## Table of mean nearest-neighbour distance and density for crystals of space group Imm2 that contain arsenic

The table covers 9 crystals of space group Imm2 that contain arsenic. Its columns give the mean nearest-neighbour distance and density. Every value comes from a calculation with SevenNet-l3i5 in SevenNet.

\begin{tabular}{lrr}
\hline
crystal & mean nearest-neighbour distance (Å) & density (g/cm³) \\
\hline
Ga3As2P & 2.4139 & 4.8 \\
Al3Ga2As5 & 2.4834 & 4.2 \\
Ga2In3As2P3 & 2.5100 & 4.8 \\
Ga2InAs3 & 2.5192 & 5.2 \\
Al3SbAs2 & 2.5372 & 3.7 \\
AlIn2As3 & 2.5514 & 4.8 \\
Nb6AsP5 & 2.5553 & 6.6 \\
Nb2AsP & 2.5831 & 7.1 \\
In3Sb2As & 2.7601 & 5.4 \\
\hline
\end{tabular}

In most pairs of crystals, the one with the higher density also has the larger mean nearest-neighbour distance. Ga3As2P is an exception. Its density is higher than that of Al3SbAs2, 4.8 g/cm³ against 3.7 g/cm³. Yet its mean nearest-neighbour distance is smaller, 2.4139 Å against 2.5372 Å. Averaged over the 3 crystals that contain aluminium, the density is 4.2 g/cm³. Averaged over the others, it is 5.7 g/cm³.